For 10 crystals of space group I-4m2, the density and volume per atom were calculated with MACE-MPA-0 in MACE. The results are listed in the table below.

| crystal | density (g/cm³) | volume per atom (Å³) |
|---|---|---|
| ScGaPN | 4.525 | 14.647 |
| ErScP2O8 | 4.839 | 11.499 |
| AlIn2Sb2As | 4.999 | 31.834 |
| FeSbO4 | 5.160 | 12.958 |
| HfTiSi2O8 | 5.402 | 10.515 |
| Si3Ge5Pb2 | 5.668 | 25.247 |
| SrNiCuAs2 | 6.450 | 18.520 |
| SnBi2Te4 | 6.958 | 35.699 |
| GeBi2Te4 | 7.006 | 33.893 |
| PbBi2Te4 | 7.334 | 36.728 |

Sorted by density, the crystals fall roughly into the same order by volume per atom. A higher density usually comes with a larger volume per atom. Compare HfTiSi2O8 (density 5.402 g/cm³, volume per atom 10.515 Å³) with ScGaPN (density 4.525 g/cm³, volume per atom 14.647 Å³). The density is higher for HfTiSi2O8, but the volume per atom is smaller, contrary to the tendency. In formula form: density in g/cm³ = 1.6605 × (mean atomic mass in u) / (volume per atom in Å³). The volume per atom ranges from 10.515 Å³ for HfTiSi2O8 to 36.728 Å³ for PbBi2Te4. Of the crystals in the table, 3 contain bismuth. Their mean volume per atom is 35.440 Å³, against 17.889 Å³ for the remaining crystals. The volume per atom increases at each step of the series GeBi2Te4 33.893 Å³, SnBi2Te4 35.699 Å³, PbBi2Te4 36.728 Å³, in which only one element changes, moving down a group of the periodic table.

Such calculations leave open whether all these crystals can be made. Several of them exist only on paper.